The maximum atomic spin moment, density of states near the Fermi level, change in volume per atom and distance to the site's neighbours of point defects in crystals that contain manganese

The following table holds results for 9 point defects in crystals that contain manganese, namely their maximum atomic spin moment, density of states near the Fermi level, change in volume per atom and distance to the site's neighbours. These were computed with PBE in VASP 6.6.1.

\begin{tabular}{lrrrrrr}
\hline
crystal & crystal structure & defect & max. spin moment of an atom (μB) & DOS within 0.4 eV of the Fermi level (states/eV per atom) & change in volume (\%) & mean distance to neighbours (Å) \\
\hline
MnFe2Co & P2/m & 25\% Ni & 2.63 & 1.20 & 2.4 & 2.48 \\
Mn2P & P-62m & 16.7\% Se & 2.77 & 0.84 & 2.9 & 2.52 \\
MnFe2Ni7Pd2 & Pm & 7.14\% Al & 3.53 & 0.83 & 1.0 & 2.60 \\
CsMn2P2 & I4/mmm & As-doped, cell of 25 atoms & 1.90 & 0.67 & 0.9 & 2.39 \\
MnNiGe & P6\_3/mmc & 8.33\% Al, −2\% biaxial strain in the (0001) plane & 2.77 & 0.67 & -0.1 & 2.32 \\
MnTe2 & Pa-3 & 12.5\% Bi & 3.59 & 0.66 & 2.3 & 2.88 \\
MnZn & CsCl type & Cd-doped, cell of 32 atoms & 3.40 & 0.61 & 1.9 & 2.72 \\
MnB2 & P6/mmm & Co-doped, cell of 24 atoms & 1.92 & 0.43 & -0.5 & 2.25 \\
MnTe & NiAs type & Fe-doped, −3\% biaxial strain in the (0001) plane, cell of 36 atoms & 3.90 & 0.37 & -0.6 & 2.79 \\
\hline
\end{tabular}

The density of states near the Fermi level ranges from 0.37 states/eV per atom for Fe-doped MnTe to 1.20 states/eV per atom for MnFe2Co with 25% Ni. As a general tendency, the density of states near the Fermi level and the change in volume per atom rise together: crystals whose density of states near the Fermi level is higher usually have a larger change in volume per atom. Cd-doped MnZn and MnNiGe with 8.33% Al are one counterexample. The density of states near the Fermi level of MnNiGe with 8.33% Al (0.67 states/eV per atom) is higher than that of Cd-doped MnZn (0.61 states/eV per atom), but the change in volume per atom of MnNiGe with 8.33% Al (-0.1 %) is smaller than that of Cd-doped MnZn (1.9 %). The crystals Mn2P with 16.7% Se and MnFe2Ni7Pd2 with 7.14% Al have nearly the same density of states near the Fermi level, 0.84 states/eV per atom and 0.83 states/eV per atom, but clearly different values of the change in volume per atom, 2.9 % and 1.0 %.